The table lists 10 crystals that contain cobalt with their density and density of states near the Fermi level. All values were calculated with r2SCAN in VASP 6.6.1.

```json
[
  {"crystal": "Fe3CoNiPt", "structure": "P4mm", "density (g/cm³)": 10.789, "DOS within 0.2 eV of the Fermi level (states/eV per atom)": 0.917},
  {"crystal": "TiCo3Ru3Mo", "structure": "P4mm", "density (g/cm³)": 10.208, "DOS within 0.2 eV of the Fermi level (states/eV per atom)": 1.087},
  {"crystal": "CoRu", "structure": "CsCl type", "density (g/cm³)": 10.089, "DOS within 0.2 eV of the Fermi level (states/eV per atom)": 0.758},
  {"crystal": "MnCoNi3Pd3", "structure": "P-4m2", "density (g/cm³)": 9.865, "DOS within 0.2 eV of the Fermi level (states/eV per atom)": 0.686},
  {"crystal": "Al4CoCuPt2", "structure": "Cmmm", "density (g/cm³)": 9.690, "DOS within 0.2 eV of the Fermi level (states/eV per atom)": 0.387},
  {"crystal": "TiNbCo6", "structure": "P4/mmm", "density (g/cm³)": 9.011, "DOS within 0.2 eV of the Fermi level (states/eV per atom)": 0.798},
  {"crystal": "Hf2CoNi3Si4", "structure": "Cm", "density (g/cm³)": 8.829, "DOS within 0.2 eV of the Fermi level (states/eV per atom)": 0.642},
  {"crystal": "Fe7Co", "structure": "Im-3m", "density (g/cm³)": 8.079, "DOS within 0.2 eV of the Fermi level (states/eV per atom)": 0.672},
  {"crystal": "LaCo2B2", "structure": "I4/mmm", "density (g/cm³)": 7.020, "DOS within 0.2 eV of the Fermi level (states/eV per atom)": 0.400},
  {"crystal": "Co3NiSi3Ge", "structure": "Pm", "density (g/cm³)": 6.835, "DOS within 0.2 eV of the Fermi level (states/eV per atom)": 0.329}
]
```

Crystals with a higher density mostly have a higher density of states near the Fermi level as well. An exception to the trend: Al4CoCuPt2 has a higher density than Fe7Co (9.690 g/cm³ against 8.079 g/cm³), but a lower density of states near the Fermi level (0.387 states/eV per atom against 0.672 states/eV per atom).